Band gaps of crystals of space group P2/c that contain oxygen

This table holds band gaps for 13 crystals of space group P2/c that contain oxygen. The values come from mBJ calculations run in VASP 6.6.1. The geometries were taken from an earlier relaxation with r2SCAN. Mean atomic masses are listed for reference. They follow from the formula alone.

| crystal | mean atomic mass (u) | band gap (eV) |
|---|---|---|
| YTaO4 | 55.6 | 5.255 |
| LuNbO4 | 55.3 | 4.195 |
| LuTaO4 | 70.0 | 5.361 |
| VGaO4 | 30.8 | 2.214 |
| ScTaO4 | 48.3 | 5.199 |
| NbAlO4 | 30.6 | 4.027 |
| MgWO4 | 45.4 | 4.238 |
| NbFeO4 | 35.5 | 1.902 |
| VInO4 | 38.3 | 2.449 |
| NbInO4 | 45.3 | 4.251 |
| ZrTiO4 | 33.8 | 3.963 |
| ScNbO4 | 33.6 | 4.194 |
| NbGaO4 | 37.8 | 4.091 |

LuTaO4 tops the table in band gap with 5.361 eV, while NbFeO4 comes last with 1.902 eV. In most pairs, the crystal with the higher mean atomic mass also has the larger band gap. An exception appears with NbFeO4 (mean atomic mass 35.5 u, band gap 1.902 eV) and NbAlO4 (mean atomic mass 30.6 u, band gap 4.027 eV): the crystal with the higher mean atomic mass, NbFeO4, has the smaller band gap. A mean band gap of 5.272 eV holds for the 3 crystals that contain tantalum, compared with 3.552 eV for the others.